Computed band gaps for crystals that contain gallium

For 8 crystals that contain gallium I ran SCAN calculations in GPAW 26.7.0 to get the band gaps. The values are in the table. All geometries come from an earlier relaxation with PBEsol. I took the mean atomic mass from the formula, not from the calculations.

| crystal | band gap (eV) | mean atomic mass (u) |
|---|---|---|
| Al5GaN6 (P3m1) | 4.123 | 24 |
| GaAl3N4 (P-43m) | 4.018 | 26 |
| K2GaAgF6 (Fm-3m) | 2.552 | 37 |
| AlGaIn2O6 (R3) | 2.586 | 42 |
| ScGaInN3 (P3m1) | 2.064 | 45 |
| AlGa5As6 (Cm) | 0.942 | 69 |
| Nb3Ga (Pm-3n) | 0.000 | 87 |
| GaAuSe2 (P3m1) | 0.000 | 106 |

The mean atomic mass and the band gap tend to move in opposite directions in this table, although a few rows break the pattern. I note AlGaIn2O6 as an exception. Against K2GaAgF6, it has the higher mean atomic mass (42 u against 37 u), while its band gap is larger (2.586 eV against 2.552 eV). Mean band gap: 3.402 eV over the 3 crystals that contain nitrogen, 1.216 eV over all others.